This file holds Fermi velocity and density of states near the Fermi level for 7 crystals of space group R-3m. The values come from r2SCAN+rVV10 calculations run in VASP. The structures used here come from an earlier relaxation with PBEsol. Note on mean atomic mass: it is derived from the formula alone.

| crystal | mean atomic mass (u) | mean Fermi velocity (×10⁵ m/s) | DOS within 0.2 eV of the Fermi level (states/eV per atom) |
|---|---|---|---|
| ZnAg | 86.6 | 13.19 | 0.255 |
| InAg | 111.3 | 12.82 | 0.311 |
| ZnCu | 64.5 | 12.10 | 0.259 |
| ZnAu | 131.2 | 11.47 | 0.290 |
| ZrTa | 136.1 | 5.30 | 1.272 |
| CrMoC2 | 43.0 | 4.08 | 0.409 |
| NaTiS2 | 33.7 | 3.24 | 0.597 |

Among these crystals, the density of states near the Fermi level of ZrTa is highest, at 1.272 states/eV per atom. The density of states near the Fermi level of ZnAg is lowest, at 0.255 states/eV per atom. The table shows a trend. Where the Fermi velocity is higher, the density of states near the Fermi level is mostly lower. Compare InAg and ZnCu. InAg has the higher Fermi velocity, 12.82 ×10⁵ m/s against 12.10 ×10⁵ m/s. But its density of states near the Fermi level is higher, 0.311 states/eV per atom against 0.259 states/eV per atom.